### Crystals that contain nickel: volume per atom and maximum atomic spin moment

This table holds calculated volume per atom and maximum atomic spin moment for 10 crystals that contain nickel. The method is PBE+U, the program VASP 6.6.1. The mean atomic mass follows directly from each formula.

```
crystal	structure	volume per atom (Å³)	mean atomic mass (u)	max. spin moment of an atom (μB)
CsNiRhF6	Imma	16.13	45.39	1.8
NiCuF3	R-3c	11.68	35.85	1.8
VZnNi4O8	F-43m	10.57	34.22	1.7
Ni5MoO8	C2/m	10.79	36.96	1.8
Ni7SbO12	Cm	9.96	36.23	1.5
Sr3NiRhO6	R-3c	13.71	47.31	1.8
Sr3Ta2NiO9	P-3m1	13.15	55.16	1.8
NaNiMo2O8	P2/c	11.92	33.46	1.5
Eu3Ga4Ni4	I-43m	19.36	88.14	6.7
Ba2NiO3F	P4/nmm	15.92	57.19	1.5
```

As a rule, where the volume per atom is larger, the mean atomic mass is higher too. Compare NaNiMo2O8 with Ni7SbO12: volume per atom 11.92 Å³ against 9.96 Å³, mean atomic mass 33.46 u against 36.23 u. The volume per atom of NaNiMo2O8 is larger, and still its mean atomic mass is lower. The mean volume per atom is 12.29 Å³ among the 7 crystals that contain oxygen and 15.72 Å³ among the rest. Of all entries, Eu3Ga4Ni4 has the largest volume per atom (19.36 Å³) and Ni7SbO12 the smallest (9.96 Å³).